Below are the volume per atom and Fermi velocity of 7 crystals of space group R-3m that contain magnesium. We calculated them with PBEsol, using VASP.

| crystal | volume per atom (Å³) | mean Fermi velocity (×10⁵ m/s) |
|---|---|---|
| MgTi | 18.565 | 2.8 |
| MgTe2 | 32.305 | 3.4 |
| MgHf | 21.252 | 3.9 |
| MgCdTe2 | 26.533 | 4.1 |
| MgSi2 | 18.970 | 7.9 |
| LiMg | 20.834 | 8.7 |
| MgIn | 22.941 | 12.0 |

Sorting by Fermi velocity does not sort by volume per atom. In this set they seem unrelated. Of all the crystals here, MgTe2 has the largest volume per atom: 32.305 Å³. At the other end sits MgTi, with 18.565 Å³.